Calculations with PBEsol in GPAW 26.7.0 gave the work function and mean nearest-neighbour distance of 16 films that contain aluminium, which are collected in the table.

| crystal | crystal structure | film | work function (eV) | mean nearest-neighbour distance (Å) |
|---|---|---|---|---|
| Al2AsN(110) | – | 8 Å, N at the surface | 4.899 | 2.06 |
| AlInBAs3(100) | Imm2 | 7.6 Å | 4.567 | 2.30 |
| AlB2(10-11) | P6/mmm | 6.1 Å | 4.564 | 1.89 |
| ZnAl4Pd(11-20) | R-3m | 8.3 Å | 4.474 | 2.51 |
| NbAl6W(010) | C2/m | 5.8 Å | 4.432 | 2.65 |
| AlN(110) | rock salt | 4.3 Å | 4.420 | 1.99 |
| Al4CuRu(101) | P4/mmm | 6.7 Å | 4.345 | 2.44 |
| TiAl2Cu(110) | P4/mmm | 6.0 Å | 4.307 | 2.60 |
| TaAlSi(0001) | – | 9 Å, Al at the surface | 4.229 | 2.60 |
| Al5In2Cu7(11-20) | – | 10 Å, In at the surface | 4.223 | 2.51 |
| AlCu2Sn2(0001) | – | 13 Å, Al at the surface | 4.202 | 2.60 |
| CaAlSi(11-20) | – | 10 Å, Ca at the surface | 4.162 | 2.68 |
| AlGa(10-10) | – | 8 Å, Al at the surface | 4.150 | 2.76 |
| Al12W(001) | Im-3 | 11.3 Å | 4.094 | 2.69 |
| LiAl3(111) | Cu3Au type | 6.9 Å | 4.083 | 2.81 |
| Al4Co(001) | I4/m | 3.8 Å | 4.025 | 2.50 |

The mean nearest-neighbour distance ranges from 1.89 Å for AlB2(10-11) to 2.81 Å for LiAl3(111). In general, the mean nearest-neighbour distance is smaller where the work function is larger. Compared with Al4Co(001), NbAl6W(010) has a larger work function, 4.432 eV against 4.025 eV. Its mean nearest-neighbour distance, however, is larger: 2.65 Å against 2.50 Å. The work function of NbAl6W(010) is 4.432 eV and that of AlN(110) is 4.420 eV, almost equal. Their mean nearest-neighbour distance, however, differs clearly: 2.65 Å against 1.99 Å.